The table below lists the bulk modulus and minimum optical phonon frequency of 12 crystals of space group P4mm. I calculated all values with PET-MAD-S 1.6 in UPET 0.3.1.

```
crystal	bulk modulus (GPa)	min. optical phonon at Γ (cm⁻¹)
Nb2CuAg	140.0	122.45
MgV3Cu3Pd	126.4	112.94
TiTaGe2	128.0	112.60
TiTaAlRu	149.9	110.39
TiTaAlRh	161.9	105.08
Nb2Ge2BiSb	109.5	95.50
K2Mg2SbP	27.7	89.36
RbTi2PC	48.3	70.73
Sn3Sb5	36.5	48.17
Pb2BrClF2	44.8	35.59
La2Ga4Pd3Ir	102.8	32.77
CsTlBrF	15.0	21.68
```

- I see a general tendency for the minimum optical phonon frequency to be higher when the bulk modulus is higher. It is a tendency, not a law.
- The rule does not hold for La2Ga4Pd3Ir compared with K2Mg2SbP. Its bulk modulus is higher (102.8 GPa versus 27.7 GPa), but its minimum optical phonon frequency is lower (32.77 cm⁻¹ versus 89.36 cm⁻¹).
- A second exception involves TiTaAlRh and MgV3Cu3Pd: TiTaAlRh has the higher bulk modulus (161.9 GPa against 126.4 GPa), yet its minimum optical phonon frequency of 105.08 cm⁻¹ is lower than the 112.94 cm⁻¹ of MgV3Cu3Pd.
- If I sort the table by minimum optical phonon frequency, Nb2CuAg comes out on top at 122.45 cm⁻¹ and CsTlBrF at the bottom at 21.68 cm⁻¹.
- Splitting the table in two, I get a mean minimum optical phonon frequency of 109.36 cm⁻¹ for the 3 crystals that contain tantalum and of 69.91 cm⁻¹ for the rest.